Crystals with the rock-salt structure: lattice parameter a and density

This table contains calculated values of lattice parameter a and density for 16 crystals with the rock-salt structure. The calculations used CHGNet 0.3.0 and were carried out in the chgnet package. The column for mean atomic mass is derived from the composition alone.

\begin{tabular}{lrrr}
\hline
crystal & a (Å) & density (g/cm³) & mean atomic mass (u) \\
\hline
TbSe & 5.806 & 8.1 & 119.0 \\
NbC & 4.506 & 7.6 & 52.5 \\
ErP & 5.611 & 7.5 & 99.1 \\
CdTe & 6.139 & 6.9 & 120.0 \\
SnAs & 5.836 & 6.5 & 96.8 \\
AgBr & 5.874 & 6.2 & 93.9 \\
LaAs & 6.141 & 6.1 & 106.9 \\
GaAs & 5.434 & 6.0 & 72.3 \\
VC & 4.163 & 5.8 & 31.5 \\
CdS & 5.503 & 5.8 & 72.2 \\
AgCl & 5.610 & 5.4 & 71.7 \\
BaSe & 6.651 & 4.9 & 108.2 \\
GeS & 5.422 & 4.4 & 52.3 \\
MnS & 5.148 & 4.2 & 43.5 \\
BN & 3.547 & 3.7 & 12.4 \\
KBr & 6.722 & 2.6 & 59.5 \\
\hline
\end{tabular}

In general, where the lattice parameter a is larger, the mean atomic mass is higher too. The tendency does not hold for KBr compared with TbSe. Although the lattice parameter a of KBr is larger (6.722 Å against 5.806 Å), its mean atomic mass, 59.5 u, is lower than the 119.0 u of TbSe. A close match in lattice parameter a between BaSe and KBr (6.651 Å, 6.722 Å) is accompanied by a clear difference in mean atomic mass (108.2 u, 59.5 u).